**Quasiparticle mass enhancement, maximum instantaneous d-shell moment and maximum lasting d-shell moment of crystals that contain strontium**

The quasiparticle mass enhancement, maximum instantaneous d-shell moment and maximum lasting d-shell moment of 7 crystals that contain strontium were calculated with PBEsol+DMFT in w2dynamics, and the results are collected in the following table. Before these calculations, the structures were relaxed with r2SCAN, a different method. The DMFT results are for the paramagnetic state at 600 K.

| crystal | mass enhancement | max. instantaneous moment of a d shell (μB) | max. lasting moment of a d shell (μB) |
|---|---|---|---|
| SrNi2O6 (P-31m) | 1.09 | 1.26 | 0.1 |
| SrLaNb2O6 (I-42m) | 1.28 | 1.56 | 0.3 |
| BaSrHfNbO6 (F-43m) | 1.40 | 1.48 | 0.4 |
| SrCa5V4O14 (Amm2) | 1.65 | 1.60 | 0.5 |
| BaSrCuO3 (Pmmn) | 1.65 | 0.90 | 0.3 |
| Sr3V2O7 (I4/mmm) | 1.70 | 1.57 | 0.4 |
| Sr3Ru2O7 (I4/mmm) | 2.61 | 1.83 | 1.2 |

The maximum instantaneous d-shell moment ranges from 0.90 μB for BaSrCuO3 up to 1.83 μB for Sr3Ru2O7. If we order the crystals by maximum instantaneous d-shell moment, the maximum lasting d-shell moment mostly increases along the list, so a larger maximum instantaneous d-shell moment tends to come with a larger maximum lasting d-shell moment. A case that runs against it is SrNi2O6, whose maximum instantaneous d-shell moment of 1.26 μB exceeds the 0.90 μB of BaSrCuO3, while its maximum lasting d-shell moment of 0.1 μB is smaller than the value for BaSrCuO3, 0.3 μB.